Crystals that contain copper: Fermi velocity and density of states near the Fermi level

I ran r2SCAN calculations in VASP 6.6.1 for 11 crystals that contain copper, and the table collects the resulting Fermi velocity and density of states near the Fermi level. The atomic positions and cell shapes were taken from a prior rev-vdW-DF2 relaxation. The mean atomic mass is listed for reference. It is fixed by the formula rather than computed.

```
crystal,mean Fermi velocity (×10⁵ m/s),DOS within 0.2 eV of the Fermi level (states/eV per atom),mean atomic mass (u)
CuBr2 (C2/m),3.401,0.69,74.45
CuBiS2 (P3m1),3.480,0.52,84.16
CuO (P4/nmm),5.036,0.47,39.77
CuO (wurtzite),2.300,1.13,39.77
In2CuAg (P4mm),10.205,0.37,100.26
MgCuO2 (P4mm),6.543,0.17,29.96
CuSnO2 (Pm),3.994,0.26,53.56
CuI2 (C2/m),4.706,0.55,105.78
AlCuSe2 (Amm2),8.585,0.18,62.12
AlCuTe2 (Amm2),8.957,0.22,86.43
CuAgSn2 (P4mm),9.486,0.41,102.21
```

Crystals with a higher density of states near the Fermi level tend to have a lower Fermi velocity, though this is a tendency rather than a strict rule. The trend does not hold everywhere. In2CuAg has a higher density of states near the Fermi level than MgCuO2 (0.37 states/eV per atom vs. 0.17 states/eV per atom), and still its Fermi velocity (10.205 ×10⁵ m/s) is higher than that of MgCuO2 (6.543 ×10⁵ m/s). Among the crystals, 4 contain oxygen. Their average Fermi velocity is 4.468 ×10⁵ m/s, against 6.974 ×10⁵ m/s for the rest of the table.